## Table of effective hole mass, band gap and effective electron mass for crystals that contain copper

The table lists 7 crystals that contain copper together with their effective hole mass, band gap and effective electron mass, calculated with optB88-vdW in VASP 6.6.1. The geometries on which these values rest were obtained by relaxation with r2SCAN. Mean atomic masses are included for reference. They are fixed by the formula and are not calculated quantities. Whether each of these crystals can be synthesized is not decided by such calculations, and some are known only as computed structures.

| crystal | structure | hole mass (mₑ) | mean atomic mass (u) | band gap (eV) | electron mass (mₑ) |
|---|---|---|---|---|---|
| CuRhO2 | R-3m | 2.1 | 49.61 | 0.775 | 0.5 |
| Al2CuAsSe2 | I-4m2 | 0.3 | 58.40 | 0.777 | 0.1 |
| Al4Cu2AsPSe4 | C222 | 0.4 | 54.73 | 0.909 | 0.2 |
| Al2CuPSe2 | I-4m2 | 0.5 | 51.07 | 1.058 | 0.2 |
| CuAg2PS4 | I-4 | 0.9 | 54.81 | 1.087 | 0.2 |
| Na2CuPS4 | I-4 | 1.8 | 33.59 | 2.108 | 0.3 |
| Li2CuPS4 | I-4 | 1.3 | 29.58 | 2.144 | 1.3 |

Of all crystals listed, Li2CuPS4 has the largest effective electron mass (1.3 mₑ) and Al2CuAsSe2 the smallest (0.1 mₑ). Crystals with a larger effective electron mass tend to have a lower mean atomic mass. An exception is CuRhO2 compared with Na2CuPS4. Although CuRhO2 has the larger effective electron mass, 0.5 mₑ against 0.3 mₑ, its mean atomic mass of 49.61 u is higher than the 33.59 u of Na2CuPS4.